This memo covers 7 crystals of space group P4_12_12. Their lattice parameter a and effective electron mass were calculated with VASP using PBEsol, and the results are tabulated below.

```
crystal	a (Å)	electron mass (mₑ)
CO2	4.0287	0.92
GeO2	4.9806	0.45
SiO2	5.0463	0.54
NaFeO2	5.5443	3.27
SiS2	5.7017	0.61
GeS2	5.8346	0.62
SiSe2	6.0055	0.51
```

For effective electron mass, the extremes are NaFeO2 at 3.27 mₑ and GeO2 at 0.45 mₑ, the former being the largest and the latter the smallest in the table. Comparing lattice parameter a with effective electron mass across the table shows no obvious pattern. Down one group of the periodic table, the effective electron mass does not follow a single trend: SiO2 0.54 mₑ, SiS2 0.61 mₑ, SiSe2 0.51 mₑ.